**The maximum zone-centre phonon frequency without LO shift and volume per atom of crystals of space group I4_1/amd from calculations**

The table lists the maximum zone-centre phonon frequency without LO shift and volume per atom of 8 crystals of space group I4_1/amd. We calculate all values with LDA in CP2K 2026.2.

| crystal | max. phonon at Γ, no LO shift (cm⁻¹) | volume per atom (Å³) |
|---|---|---|
| Bi | 77.16 | 31.9 |
| ZrO2 | 640.59 | 13.9 |
| SnO2 | 748.11 | 13.3 |
| YScN2 | 493.43 | 12.5 |
| Ti2N | 671.68 | 12.0 |
| YGaN2 | 644.06 | 12.0 |
| GeO2 | 824.68 | 10.1 |
| ScNO4 | 940.11 | 9.1 |

As a rule, the table shows a smaller volume per atom for crystals whose maximum zone-centre phonon frequency without LO shift is higher. The trend breaks for SnO2 and YGaN2. Although the maximum zone-centre phonon frequency without LO shift of SnO2 is higher (748.11 cm⁻¹, compared with 644.06 cm⁻¹ for YGaN2), the volume per atom of SnO2 is larger (13.3 Å³, compared with 12.0 Å³). Because LDA usually underestimates volumes slightly, the densities here are likely slightly too high.